**Tin vacancies and their calculated maximum shift of a host atom and maximum gap near the Fermi level**

Listed below are the maximum shift of a host atom and maximum gap near the Fermi level of 11 tin vacancies. The numbers come from calculations with rev-vdW-DF2 as the method and VASP 6.6.1 as the code.

| crystal | crystal structure | defect | max. shift of a host atom (Å) | max. gap near the Fermi level (eV) |
|---|---|---|---|---|
| BaSnF4 | P4/nmm | Sn vacancy, cell of 23 atoms | 2.080 | 3.46 |
| SnICl | Pnma | Sn vacancy, cell of 23 atoms | 0.883 | 1.41 |
| GeSnO2 | P4/nmm | Sn vacancy, cell of 31 atoms | 0.183 | 1.21 |
| SnBr2 | Pnma | Sn vacancy, cell of 23 atoms | 1.029 | 1.10 |
| SnPbO2 | P4/nmm | Sn vacancy, cell of 31 atoms | 0.286 | 0.83 |
| PtSnS4 | P-3m1 | Sn vacancy, cell of 23 atoms | 1.046 | 0.81 |
| GeSnSe2 | Pmc2_1 | Sn vacancy, cell of 31 atoms | 0.269 | 0.54 |
| SnBiSbTe4 | R3m | Sn vacancy, cell of 27 atoms | 0.291 | 0.52 |
| SnSb2Te2S2 | R3m | Sn vacancy, cell of 27 atoms | 0.131 | 0.36 |
| GeSn3Se4S4 | P-3m1 | Sn vacancy (next to 3 S and 3 Se), cell of 35 atoms | 2.783 | 0.28 |
| HfSnSe4 | P-3m1 | Sn vacancy, cell of 23 atoms | 0.975 | 0.27 |

In these data the maximum gap near the Fermi level does not follow the maximum shift of a host atom in any evident way. The maximum shift of a host atom spans from 0.131 Å for the Sn vacancy in SnSb2Te2S2 to 2.783 Å for the Sn vacancy in GeSn3Se4S4.